## Calculated elastic constant C33, minimum optical phonon frequency, density and elastic constant C44 of crystals of space group R3m

Below are the elastic constant C33, minimum optical phonon frequency, density and elastic constant C44 of 14 crystals of space group R3m. They were calculated with GFN1-xTB. The program was tblite.

| crystal | C33 (GPa) | min. optical phonon at Γ (cm⁻¹) | density (g/cm³) | C44 (GPa) |
|---|---|---|---|---|
| Si4GeSnN8 | 449.55 | 176.6 | 5.195 | 160.49 |
| AlB3P2N2 | 371.14 | 143.6 | 2.957 | 98.54 |
| Al5B2As5P2 | 172.46 | 14.4 | 3.682 | 12.61 |
| Ga2In3P5 | 132.91 | 37.1 | 4.310 | 27.01 |
| Al3GaIn3P7 | 130.45 | 31.9 | 3.576 | 26.43 |
| Ga2In3AsP4 | 126.99 | 35.8 | 4.598 | 26.70 |
| Al8As5P3 | 126.19 | 32.1 | 3.296 | 26.95 |
| GaIn6P7 | 120.10 | 28.2 | 4.468 | 23.74 |
| Al4GaAs4P | 120.07 | 38.0 | 3.838 | 26.14 |
| AlGa3SbP3 | 118.88 | 66.5 | 3.997 | 28.53 |
| Al3Ga2As5 | 112.80 | 34.7 | 4.372 | 25.23 |
| Al2Ga5SbAs6 | 109.98 | 17.3 | 4.809 | 21.89 |
| AlGa4SbAs4 | 106.59 | 24.8 | 4.921 | 22.59 |
| Al2In3As3P2 | 99.45 | 17.1 | 4.645 | 15.53 |

The table shows a tendency. The minimum optical phonon frequency mostly grows with the elastic constant C44. Al8As5P3 and Al4GaAs4P form an exception. Al8As5P3 has the higher elastic constant C44 of the two, with 26.95 GPa against 26.14 GPa. Its minimum optical phonon frequency, however, is lower, with 32.1 cm⁻¹ against 38.0 cm⁻¹. Consider the 8 crystals that contain arsenic. Their minimum optical phonon frequency has a mean of 26.8 cm⁻¹. The other crystals have a mean minimum optical phonon frequency of 80.6 cm⁻¹.